## Elastic constant C33, density and bulk modulus calculated for crystals that contain copper

We calculated the elastic constant C33, density and bulk modulus of 13 crystals that contain copper with PET-OMat-S in UPET. The table gives the values.

<table>
<tr><th>crystal</th><th>structure</th><th>C33 (GPa)</th><th>density (g/cm³)</th><th>bulk modulus (GPa)</th></tr>
<tr><td>Mg6CuAu</td><td>P4/mmm</td><td>47.9</td><td>4.425</td><td>47.9</td></tr>
<tr><td>CuCl</td><td>wurtzite</td><td>78.3</td><td>4.170</td><td>50.6</td></tr>
<tr><td>Cu3Se2</td><td>P4mm</td><td>111.0</td><td>6.804</td><td>72.7</td></tr>
<tr><td>CdCu3S4</td><td>P3m1</td><td>122.5</td><td>4.598</td><td>71.6</td></tr>
<tr><td>Al2GaCu2</td><td>P3m1</td><td>176.7</td><td>5.539</td><td>93.0</td></tr>
<tr><td>Al3CoCuPt</td><td>P4mm</td><td>180.8</td><td>8.340</td><td>149.3</td></tr>
<tr><td>Cu4Se3C4SN4</td><td>R3m</td><td>184.6</td><td>3.343</td><td>43.1</td></tr>
<tr><td>Cu3Ru</td><td>P4/mmm</td><td>190.0</td><td>9.749</td><td>172.7</td></tr>
<tr><td>CoCu2Pt</td><td>P4mm</td><td>193.6</td><td>12.488</td><td>170.8</td></tr>
<tr><td>Cu7Ag2Pt3</td><td>P-4m2</td><td>203.1</td><td>12.505</td><td>155.7</td></tr>
<tr><td>Ti2CuRu</td><td>P4mm</td><td>209.4</td><td>7.398</td><td>151.8</td></tr>
<tr><td>Al6CoNiCu2</td><td>P3m1</td><td>268.4</td><td>4.741</td><td>118.7</td></tr>
<tr><td>Al3CuPtRh3</td><td>P4mm</td><td>276.1</td><td>9.892</td><td>187.8</td></tr>
</table>

The bulk modulus ranged from 43.1 GPa for Cu4Se3C4SN4 to 187.8 GPa for Al3CuPtRh3, so these two crystals had the lowest and the highest bulk modulus in the set. On the whole, the bulk modulus was higher where the density was higher, although the tendency was not strict. Comparing Cu3Se2 with Al6CoNiCu2 went against the tendency: the density of Cu3Se2 was higher (6.804 g/cm³ against 4.741 g/cm³), yet its bulk modulus was lower (72.7 GPa against 118.7 GPa). A mean bulk modulus of 165.9 GPa was found for the 4 crystals that contain platinum, and one of 91.3 GPa for all others.